This table holds calculated mean nearest-neighbour distance and formation energy for 9 crystals that contain barium. The method was MACE-MPA-0+D3(BJ), and the program was MACE.

```
crystal      structure  mean nearest-neighbour distance (Å)  formation energy (eV/atom)
Ba2ZrTiO6         P4mm                                2.152                      -3.391
Ba3SrTaNbO9       P3m1                                2.187                      -3.133
BaHfAl2O6          R32                                2.005                      -3.103
Ba2MgB2O6         R-3m                                1.709                      -2.978
Ba3Si6N2O12        P-3                                1.786                      -2.915
BaS2              C2/c                                2.469                      -1.570
BaPSe3          P2_1/c                                2.435                      -1.058
BaH2          P6_3/mmc                                2.669                      -0.621
BaH2            rutile                                2.596                      -0.403
```

Top of the range in formation energy: BaH2 (rutile), -0.403 eV/atom. Bottom: Ba2ZrTiO6, -3.391 eV/atom. In most cases, where the formation energy is higher, the mean nearest-neighbour distance is larger. Compare Ba2MgB2O6 and Ba2ZrTiO6. Ba2MgB2O6 has the higher formation energy, -2.978 eV/atom against -3.391 eV/atom. Its mean nearest-neighbour distance, 1.709 Å, is still smaller than the 2.152 Å of Ba2ZrTiO6. Among the 5 crystals that contain oxygen, the mean formation energy is -3.104 eV/atom. Among the others it is -0.913 eV/atom.